# Computed ionisation energy, band gap and electron affinity of films with (11-20) faces

The table lists 13 films with (11-20) faces with their ionisation energy, band gap and electron affinity, calculated with LDA in VASP 6.6.1.

\begin{tabular}{lrrrrr}
\hline
crystal & crystal structure & film & ionisation energy (eV) & band gap (eV) & electron affinity (eV) \\
\hline
RbLaF4(11-20) & R-3m & 8.3 Å & 7.29 & 5.95 & 1.34 \\
Li2NbBiO6(11-20) & R-3 & 5.1 Å & 7.04 & 1.25 & 5.79 \\
Li5Br2Cl3(11-20) & R-3m & 5.4 Å & 6.25 & 4.12 & 2.13 \\
MgHgSe2(11-20) & P3m1 & 6.4 Å & 5.93 & 1.64 & 4.29 \\
MgCdTe2(11-20) & P3m1 & 6.8 Å & 5.79 & 2.14 & 3.65 \\
InN(11-20) & wurtzite & 3.5 Å & 5.70 & 1.02 & 4.68 \\
Zn5TeSe4(11-20) & R3m & 8.0 Å & 5.68 & 1.76 & 3.91 \\
Mg3ZnO4(11-20) & P3m1 & 4.8 Å & 5.61 & 2.32 & 3.29 \\
AlGaSbAs(11-20) & P3m1 & 4.1 Å & 5.55 & 1.54 & 4.01 \\
CaZrO3(11-20) & P3m1 & 5.3 Å & 5.41 & 3.48 & 1.93 \\
HgZnTe2(11-20) & R3m & 6.6 Å & 5.22 & 1.06 & 4.16 \\
Pb2TeSe(11-20) & R-3m & 4.4 Å & 4.91 & 1.17 & 3.73 \\
ScAlCu2O4(11-20) & P-3m1 & 7.5 Å & 4.53 & 1.74 & 2.78 \\
\hline
\end{tabular}

Crystals with a larger electron affinity mostly have a smaller band gap. The tendency does not hold for MgHgSe2(11-20) and Pb2TeSe(11-20). Although MgHgSe2(11-20) has the larger electron affinity, 4.29 eV compared with 3.73 eV, its band gap of 1.64 eV is larger than the 1.17 eV of Pb2TeSe(11-20). Another exception is Li2NbBiO6(11-20) compared with HgZnTe2(11-20). Although Li2NbBiO6(11-20) has the larger electron affinity, 5.79 eV against 4.16 eV for HgZnTe2(11-20), it has a larger band gap: 1.25 eV against 1.06 eV.